The following values of the ionisation energy, band gap and mean nearest-neighbour distance refer to 10 films that contain zinc and were obtained from PBE calculations performed with VASP.

\begin{tabular}{lrrrrr}
\hline
crystal & crystal structure & film & ionisation energy (eV) & band gap (eV) & mean nearest-neighbour distance (Å) \\
\hline
Zn5TeSe2S2(100) & I-4m2 & 8.1 Å & 5.263 & 1.488 & 2.39 \\
ZnSnSb2(110) & I-42d & 4.5 Å & 4.799 & 0.538 & 2.70 \\
MnZnTeO(11-20) & P3m1 & 5.9 Å & 4.811 & 0.702 & 2.12 \\
TiZnO3(0001) & R-3 & 4.7 Å & 5.997 & 2.826 & 1.90 \\
ZnSiP2(110) & I-42d & 5.7 Å & 5.489 & 0.347 & 2.25 \\
CaZn2As2(10-11) & P-3m1 & 6.4 Å & 4.742 & 0.917 & 2.55 \\
ZnHg2Te3(010) & Imm2 & 13.7 Å & 4.997 & 0.535 & 2.73 \\
MgZnF4(100) & Cmmm & 13.4 Å & 8.983 & 4.282 & 2.00 \\
Mg2ZnCdO4(110) & P4mm & 6.6 Å & 4.900 & 1.133 & 2.10 \\
ZnSnN2(11-20) & R3m & 3.4 Å & 5.508 & 0.993 & 1.94 \\
\hline
\end{tabular}

The highest ionisation energy in the table belongs to MgZnF4(100) (8.983 eV), the lowest to CaZn2As2(10-11) (4.742 eV). In general, a higher ionisation energy goes together with a smaller mean nearest-neighbour distance in this set, although the relation is not strict. The tendency does not hold for Zn5TeSe2S2(100) and MnZnTeO(11-20). With an ionisation energy of 5.263 eV, Zn5TeSe2S2(100) exceeds MnZnTeO(11-20) (4.811 eV) in this respect, but its mean nearest-neighbour distance of 2.39 Å is larger than that of MnZnTeO(11-20), which is 2.12 Å. A similar ionisation energy does not imply a similar mean nearest-neighbour distance: MnZnTeO(11-20) and CaZn2As2(10-11), at 4.811 eV and 4.742 eV, have mean nearest-neighbour distance values of 2.12 Å and 2.55 Å.